Runs with PW91 in SIESTA 5.4.2 give the effective hole mass, band gap and effective electron mass of 6 crystals that contain zinc shown below. These calculations use structures relaxed earlier with PBEsol. Unlike the other values, the mean atomic mass follows directly from the formula.

```
crystal	structure	hole mass (mₑ)	band gap (eV)	mean atomic mass (u)	electron mass (mₑ)
Na2Zn2SiSe	P4mm	0.246	0.36	47	0.151
Lu2ZnS4	spinel	0.413	0.50	78	0.207
Na2Zn2SeC	P4mm	0.779	0.55	45	0.118
Na4Zn4SiSe2C	I4mm	1.408	0.89	46	0.885
MgZnCd2S4	P3m1	0.512	1.73	55	0.170
ScZnInO4	R3m	0.849	2.00	41	0.266
```

- As a rule, where the band gap is larger, the effective hole mass is larger too.
- Exceptions exist, among them MgZnCd2S4 and Na2Zn2SeC. The band gap of MgZnCd2S4 is larger (1.73 eV versus 0.55 eV), while its effective hole mass is smaller (0.512 mₑ versus 0.779 mₑ).
- The effective hole mass ranges from 0.246 mₑ for Na2Zn2SiSe to 1.408 mₑ for Na4Zn4SiSe2C.